Maximum gap near the Fermi level, defect formation energy and maximum shift of a host atom of point defects in crystals that contain silver

Below are 8 point defects in crystals that contain silver with their maximum gap near the Fermi level, defect formation energy and maximum shift of a host atom. The values come from calculations with PBEsol, run in the unnamed plane-wave code.

\begin{tabular}{lrrrrr}
\hline
crystal & crystal structure & defect & max. gap near the Fermi level (eV) & defect formation energy (eV) & max. shift of a host atom (Å) \\
\hline
AgAuO & Cmme & Au-on-Ag antisite, cell of 24 atoms & 0.42 & 0.399 & 0.166 \\
Na3Ag2Cl5 & Immm & Ag vacancy, cell of 29 atoms & 2.31 & 0.475 & 0.282 \\
Ga2Ag2Te3S & C2 & Ag vacancy, cell of 31 atoms & 0.59 & 0.585 & 0.285 \\
InAgSe2O8 & C2/m & O vacancy (site 1 of 3), cell of 35 atoms & 0.82 & 0.978 & 0.425 \\
AgCl & rock salt & Cl interstitial, cell of 33 atoms & 0.89 & 1.449 & 0.838 \\
GaInAg2Se4 & I-4 & Se vacancy, cell of 31 atoms & 0.64 & 2.119 & 0.877 \\
ZrAg3Bi3S8 & R-3m & Ag-on-S antisite (5-fold site), cell of 30 atoms & 0.51 & 2.125 & 0.564 \\
AlGaAg2S4 & I-4 & S vacancy, cell of 31 atoms & 1.32 & 2.543 & 1.078 \\
\hline
\end{tabular}

The maximum shift of a host atom and the defect formation energy tend to rise together. A larger maximum shift of a host atom mostly goes with a higher defect formation energy. One exception is the Cl interstitial in AgCl. It has a larger maximum shift of a host atom than the Ag-on-S antisite in ZrAg3Bi3S8 (0.838 Å against 0.564 Å), but a lower defect formation energy (1.449 eV against 2.125 eV).

The defects carry no charge. Their energies refer to the pure elements as the source and sink of atoms.